## Calculated electronic permittivity and mean nearest-neighbour distance of crystals of two elements

The table lists electronic permittivity and mean nearest-neighbour distance for 6 crystals of two elements, calculated with r2SCAN in the unnamed code.

| crystal | electronic relative permittivity | mean nearest-neighbour distance (Å) |
|---|---|---|
| SnF3 (Fm-3m) | 2.4 | 2.028 |
| GeO2 (P6_222) | 2.6 | 1.728 |
| MgCl2 (rutile) | 2.9 | 2.489 |
| SiO2 (rutile) | 3.3 | 1.760 |
| MgC2 (C2/m) | 4.2 | 1.570 |
| HfO2 (Pnma) | 5.3 | 2.138 |

Between the electronic permittivity and the mean nearest-neighbour distance of these crystals no clear connection appears. Of all crystals here, MgCl2 has the largest mean nearest-neighbour distance and MgC2 the smallest.